For 14 crystals that contain germanium, the minimum direct gaps were calculated with HSE06 in VASP 6.6.1 and are given in the table. Before these calculations, each structure was relaxed with r2SCAN. No calculation lies behind the mean atomic mass. The formula fixes it.

| crystal | structure | minimum direct gap (eV) | mean atomic mass (u) |
|---|---|---|---|
| Sc3Ge2BiTe8 | Pm | 0.72 | 107.9 |
| CdCu2GeTe4 | I-42m | 0.68 | 102.8 |
| Ge5Te4Se | I4/mmm | 0.43 | 95.3 |
| CsGeBr3 | cubic perovskite | 1.04 | 89.1 |
| Cu2GeSe3 | Cc | 0.50 | 72.8 |
| GeSn6C5 | P31m | 0.87 | 70.4 |
| HfGeO3 | R3m | 4.78 | 59.8 |
| Si5Ge11 | P3m1 | 0.80 | 58.7 |
| Si5GeSn2 | P-42m | 0.89 | 56.3 |
| Cd2Ge2N3Cl3 | R3 | 2.30 | 51.8 |
| HfTiGe2O8 | C2/m | 3.10 | 41.6 |
| ZrTiGe2O6 | P4mm | 3.61 | 38.0 |
| HfSi2GeO8 | Pm | 3.71 | 36.3 |
| Mg3Si2GeN6 | P31m | 2.28 | 23.8 |

Where the minimum direct gap is larger, the mean atomic mass is mostly lower. HfGeO3 goes against this: its minimum direct gap is larger than that of Mg3Si2GeN6 (4.78 eV against 2.28 eV), yet its mean atomic mass is higher (59.8 u against 23.8 u).